## Mean nearest-neighbour distance and density of states near the Fermi level of films that contain titanium

The mean nearest-neighbour distance and density of states near the Fermi level shown for these 7 films that contain titanium are calculated values, obtained with PBE in the unnamed code.

```
crystal          crystal structure                     film  mean nearest-neighbour distance (Å)  DOS within 0.2 eV of the Fermi level (states/eV per atom)
Ti3WC4(11-20)                 R-3m                    7.7 Å                                2.075                                                        0.4
ZrTi2TaSi4(010)                  –  14 Å, Ta at the surface                                2.518                                                        0.6
TiRe2Mo(110)               Heusler                    6.6 Å                                2.641                                                        1.1
TiW2(100)                     C2/m                    7.8 Å                                2.650                                                        1.2
Ti6CN5(001)                   Cmmm                    6.4 Å                                2.072                                                        0.4
TiFeB2(110)                 Pmn2_1                    8.0 Å                                1.957                                                        0.7
TiAl2Ni(100)                I4/mmm                    4.3 Å                                2.572                                                        1.1
```

Where the mean nearest-neighbour distance is larger, the density of states near the Fermi level is usually higher too. The rule does not hold for every pair. Ti3WC4(11-20) has a larger mean nearest-neighbour distance than TiFeB2(110) (2.075 Å against 1.957 Å), yet a lower density of states near the Fermi level (0.4 states/eV per atom against 0.7 states/eV per atom).